### A worked example: maximum shift of a host atom and outward shift of the neighbours in oxygen vacancies

Each row of the table is one of 9 oxygen vacancies, and the columns give the maximum shift of a host atom and outward shift of the neighbours. These values were obtained by calculation with MACE-MPA-0 in MACE 0.3.16.

| crystal | crystal structure | defect | max. shift of a host atom (Å) | mean outward shift of neighbours (Å) |
|---|---|---|---|---|
| Mg6NiO8 | Fm-3m | O vacancy (6-fold site), cell of 59 atoms | 0.16 | 0.2 |
| Y2VGaO7 | Cm | O vacancy (site 1 of 5), cell of 32 atoms | 0.52 | 0.1 |
| Sr2CuO3 | Immm | O vacancy (next to 1 Cu), cell of 29 atoms | 0.19 | 0.0 |
| Mg3Mn2O5 | C2/m | O vacancy (next to 2 Mg and 4 Mn), cell of 29 atoms | 0.10 | 0.0 |
| ZrO2 | Pca2_1 | O vacancy (4-fold site), cell of 23 atoms | 0.10 | 0.0 |
| Zr3O | P6_322 | O vacancy, cell of 23 atoms | 0.03 | 0.0 |
| AlGa2InO6 | Cm | O vacancy (next to 2 Al, 1 Ga and 1 In), cell of 29 atoms | 0.32 | 0.0 |
| CdSnO3 | R-3 | O vacancy, cell of 29 atoms | 0.28 | 0.0 |
| ZrSi3O8 | P3 | O vacancy (site 4 of 4), cell of 35 atoms | 0.32 | −0.2 |

Start by finding the ends of the range. The O vacancy in Y2VGaO7 has the largest maximum shift of a host atom in the table, 0.52 Å, and the O vacancy in Zr3O has the smallest maximum shift of a host atom, 0.03 Å. Knowing the maximum shift of a host atom of a crystal in this table tells you little about its outward shift of the neighbours.